**Computed gap between filled and empty levels, defect formation energy, maximum shift of a host atom and outward shift of the neighbours for point defects in crystals that contain lead**

What follows is a set of 11 point defects in crystals that contain lead, with the gap between filled and empty levels, defect formation energy, maximum shift of a host atom and outward shift of the neighbours of each worked out by calculation with rev-vdW-DF2 in VASP.

```
crystal     crystal structure                                                                defect  gap between filled and empty levels (eV)  defect formation energy (eV)  max. shift of a host atom (Å)  mean outward shift of neighbours (Å)
PbBi2Te4                  R3m                                   Bi-on-Pb antisite, cell of 28 atoms                                     0.000                         0.501                           0.09                                   0.0
SnPb4Te2S3                R3m                            Pb vacancy (site 2 of 4), cell of 29 atoms                                     0.000                         2.008                           0.17                                   0.0
MgPbO2                   P4mm                            Pb vacancy (site 1 of 3), cell of 23 atoms                                     0.000                         3.499                           0.91                                   0.6
ZnPbS2                 P6_3mc                                          Pb vacancy, cell of 31 atoms                                     0.000                         2.650                           0.22                                  -0.2
Sr2Pb2SO3                Fmm2                                           S vacancy, cell of 31 atoms                                     0.000                         3.126                           0.72                                  -0.2
PbBr2                  P6_3mc                                          Pb vacancy, cell of 23 atoms                                     0.101                         0.715                           0.33                                   0.0
PbO                    P4/nmm  O vacancy, −1.5% biaxial strain in the (001) plane, cell of 31 atoms                                     0.131                         3.636                           0.07                                  -0.1
Pb2SeS                 P4/nmm            Se-on-Pb antisite (next to 1 S and 5 Se), cell of 32 atoms                                     0.215                         2.235                           0.32                                   0.0
MgPb3O4                  P4mm                             O vacancy (2-fold site), cell of 31 atoms                                     0.656                         4.759                           0.08                                   0.1
SnPbO2                   P4mm                                   Sn-on-Pb antisite, cell of 32 atoms                                     0.685                        -0.392                           0.05                                   0.0
CdPbSeS                   R3m                                    S-on-Se antisite, cell of 28 atoms                                     0.772                        -0.245                           0.07                                  -0.1
```

Where the gap between filled and empty levels is larger, the maximum shift of a host atom is usually smaller. The comparison of the Pb vacancy in PbBr2 with the Bi-on-Pb antisite in PbBi2Te4 goes against the trend. With 0.101 eV to 0.000 eV, the Pb vacancy in PbBr2 has the larger gap between filled and empty levels, but with 0.33 Å to 0.09 Å, its maximum shift of a host atom is the larger of the two. The defects are taken to be neutral, and the energies count atoms as exchanged with the elements in their pure form.